# A worked example: volume per atom, formation energy and maximum atomic spin moment in crystals that contain oxygen

Here we look at 8 crystals that contain oxygen. For each one, the volume per atom, formation energy and maximum atomic spin moment were computed with PBE+U, using VASP, and the results are collected in the table.

| crystal | volume per atom (Å³) | formation energy (eV/atom) | max. spin moment of an atom (μB) |
|---|---|---|---|
| Li3Cr4O8 (R-3m) | 9.84 | -2.32 | 3.0 |
| TiCo2O5 (Cmcm) | 10.35 | -2.04 | 0.0 |
| MgVNiO4 (Cmcm) | 11.60 | -2.18 | 1.8 |
| Mn3NiP4O16 (Pm) | 11.76 | -2.33 | 3.9 |
| Ca3FeO4F (I4/mcm) | 12.97 | -2.97 | 4.1 |
| KLaV2O7 (P4/mmm) | 13.60 | -2.76 | 0.0 |
| KBa4V3O12 (Im-3m) | 14.12 | -2.67 | 0.0 |
| K2MnP2O7 (P-42_1m) | 15.98 | -2.66 | 4.6 |

- The largest volume per atom belongs to K2MnP2O7 (15.98 Å³), the smallest to Li3Cr4O8 (9.84 Å³).
- Sort the rows by volume per atom and the formation energy mostly drops as you go, so a larger volume per atom usually means a lower formation energy.
- The trend breaks for K2MnP2O7 and Ca3FeO4F: K2MnP2O7 has a larger volume per atom (15.98 Å³, against 12.97 Å³ for Ca3FeO4F), but the formation energy of K2MnP2O7 is higher, at -2.66 eV/atom against -2.97 eV/atom.
- If we take only the crystals that contain potassium, there are 3 of them, and their mean volume per atom is 14.57 Å³. The remaining ones come to 11.30 Å³.